Below are 7 point defects in crystals that contain oxygen. Their maximum atomic spin moment and maximum gap near the Fermi level come from SCAN calculations run in VASP 6.6.1. All structures used here come from an earlier relaxation with LDA.

\begin{tabular}{lrrrr}
\hline
crystal & crystal structure & defect & max. spin moment of an atom (μB) & max. gap near the Fermi level (eV) \\
\hline
ZnCdO2 & P-4m2 & F interstitial, cell of 33 atoms & 0.3 & 0.273 \\
RbLiO & P6\_3/mmc & Pb-doped, cell of 24 atoms & 0.4 & 0.645 \\
BaTiO3 & cubic perovskite & 25\% V & 0.8 & 1.613 \\
Li2TaNbO6 & R3 & Nb vacancy, cell of 39 atoms & 0.9 & 1.869 \\
YClO & P4/nmm & Y vacancy, cell of 23 atoms & 0.5 & 4.311 \\
ZrHf3O8 & Pmm2 & Y-doped, cell of 24 atoms & 0.1 & 4.732 \\
Al2O3 & C2/m & Al vacancy (6-fold site), cell of 29 atoms & 0.5 & 5.323 \\
\hline
\end{tabular}

There is no clear connection here between the maximum atomic spin moment and the maximum gap near the Fermi level.